## Table of electron affinity and band gap for films that contain gallium

The table holds calculated electron affinity and band gap. It covers 6 films that contain gallium. The calculations used MS2 in GPAW 26.7.0. A relaxation with PBEsol preceded these calculations.

```
crystal        crystal structure    film  electron affinity (eV)  band gap (eV)
AlGaAsP(010)              Pmc2_1  13.6 Å                     4.1            1.3
Ga3AsP2(100)               I-4m2   7.8 Å                     4.1            1.2
GaAlAs2(010)                  Cm   8.0 Å                     4.2            1.3
GaP(110)             zinc blende   7.7 Å                     4.2            1.4
GaAlP2(11-20)                R3m  11.6 Å                     4.4            1.5
GaCuSe2(110)               I-42d   5.9 Å                     4.7            0.7
```

GaAlP2(11-20) has the largest band gap in the table, 1.5 eV. GaCuSe2(110) has the smallest band gap, 0.7 eV. There is no clear link between the electron affinity and the band gap in these data. Crystals that contain aluminium: 3 entries, mean band gap 1.4 eV. All others: mean band gap 1.1 eV.